### Crystals of space group Pmmm: calculated formation energy and bulk modulus

The table lists the formation energy and bulk modulus of 15 crystals of space group Pmmm. All values were calculated with PET-OMat-S in UPET.

| crystal | formation energy (eV/atom) | bulk modulus (GPa) |
|---|---|---|
| Zn6Ni5Au | -0.24 | 142 |
| Co3Pd | 0.05 | 168 |
| Ti2AlCu | -0.23 | 114 |
| CoCu3 | 0.13 | 154 |
| MnFeCo2 | 0.04 | 110 |
| NiPdPtRu | 0.14 | 219 |
| Fe2Ni2Pt3Ir | -0.16 | 140 |
| TaAlCoRu | -0.47 | 207 |
| Co3PdSi8 | -0.40 | 145 |
| YScAlN3 | -1.46 | 184 |
| Al4CoNi2Ir | -0.70 | 175 |
| MnCo3 | 0.05 | 103 |
| Na2In3Sn2Pb | -0.12 | 33 |
| CoPdPtRu | 0.14 | 204 |
| NiPtMo2 | -0.15 | 238 |

No systematic trend links the formation energy to the bulk modulus in this set. Of the crystals listed, NiPtMo2 has the highest bulk modulus, at 238 GPa. The lowest bulk modulus belongs to Na2In3Sn2Pb, at 33 GPa. Crystals that contain ruthenium number 3 in this table. Their mean bulk modulus is 210 GPa, compared with 142 GPa for the others.